**Crystals that contain caesium: calculated effective electron mass and band gap**

Using VASP 6.6.1 with AM05, we computed the effective electron mass and band gap of 6 crystals that contain caesium, and the table reports the results. Prior to these calculations, the structures were relaxed with r2SCAN. The column for the mean atomic mass is derived from the formula rather than from the calculations.

| crystal | structure | electron mass (mₑ) | mean atomic mass (u) | band gap (eV) |
|---|---|---|---|---|
| Cs2SiF6 | Fm-3m | 0.508 | 45.3 | 7.4 |
| CsAsH2O4 | P2_1/m | 0.525 | 34.2 | 4.2 |
| Cs2SiCl3F3 | Fmm2 | 0.578 | 50.8 | 4.8 |
| Cs2AsPH4O8 | Pm | 0.592 | 31.5 | 4.5 |
| Cs2SiCl6 | Fm-3m | 0.698 | 56.3 | 3.4 |
| CsKNb2O6 | R3m | 1.459 | 45.4 | 2.8 |

Crystals with a larger band gap tend to have a smaller effective electron mass, although the trend is not strict. An example that departs from the trend is Cs2SiCl3F3. Its band gap of 4.8 eV lies above the 4.2 eV of CsAsH2O4, yet its effective electron mass is larger: 0.578 mₑ against 0.525 mₑ. Of all entries, CsKNb2O6 shows the largest effective electron mass and Cs2SiF6 the smallest, at 1.459 mₑ and 0.508 mₑ respectively.